Calculations with PBEsol in SIESTA give the density, band gap and bulk modulus shown here. The set holds 8 crystals of four elements.

\begin{tabular}{lrrrr}
\hline
crystal & structure & density (g/cm³) & band gap (eV) & bulk modulus (GPa) \\
\hline
ZrTaCN & P4/mmm & 10.84 & 0.000 & 302 \\
TiSnPb2O6 & Fm-3m & 8.67 & 2.464 & 172 \\
SrGe2PbO6 & Fm-3m & 7.79 & 0.000 & 169 \\
GaInSbN & R3m & 6.10 & 0.000 & 68 \\
Ga2In2SbP3 & Amm2 & 4.82 & 0.000 & 64 \\
Zn2NiCuS8 & P-1 & 4.47 & 0.000 & 101 \\
AlGa2As2P & Imm2 & 4.31 & 1.279 & 74 \\
RbKGeF6 & P3m1 & 3.93 & 5.663 & 33 \\
\hline
\end{tabular}

At the top of the range is ZrTaCN, with the highest bulk modulus: 302 GPa. At the bottom is RbKGeF6, with 33 GPa. Look at density and bulk modulus side by side. A higher density usually comes with a higher bulk modulus. Not every crystal fits. GaInSbN has a higher density than Zn2NiCuS8 (6.10 g/cm³ against 4.47 g/cm³), but a lower bulk modulus (68 GPa against 101 GPa).

A caution: some of these crystals exist only on paper. Calculations of this kind do not show which ones can be made.